### A comparison of cohesive energies among crystals that contain barium

The following table summarises calculated cohesive energies for 10 crystals that contain barium, obtained with RPA@HF in VASP. The crystal structures were not relaxed with the method used for the properties but, in a preceding step, with r2SCAN. The column for the mean atomic mass requires no calculation, as its values are determined by the chemical formula alone.

```
crystal   structure  mean atomic mass (u)  cohesive energy (eV/atom)
BaCaO4         Cmmm                    40                      3.981
BaO       NiAs type                    77                      4.694
BaSb          P-6m2                   130                      3.194
BaC2           C2/m                    54                      5.462
BaO        P6_3/mmc                    77                      4.675
BaP           P-6m2                    84                      3.482
BaAs          P-6m2                   106                      3.288
Ba2SiO4      I4/mmm                    52                      5.327
BaO2         I4/mmm                    56                      4.116
BaBiAsO6       P312                    57                      3.777
```

The mean atomic mass and the cohesive energy broadly move in opposite directions. Where the mean atomic mass is higher, the cohesive energy is usually lower. A counterexample is provided by BaO (NiAs type), whose mean atomic mass of 77 u is higher than the 40 u of BaCaO4, while its cohesive energy of 4.694 eV/atom is higher than that of BaCaO4, which is 3.981 eV/atom. Among all entries, the highest cohesive energy is found for BaC2 and the lowest cohesive energy for BaSb, with values of 5.462 eV/atom and 3.194 eV/atom respectively. A steady fall of the cohesive energy is seen in BaP 3.482 eV/atom, BaAs 3.288 eV/atom, BaSb 3.194 eV/atom, a series whose members differ only in one element taken from successive rows of the same group.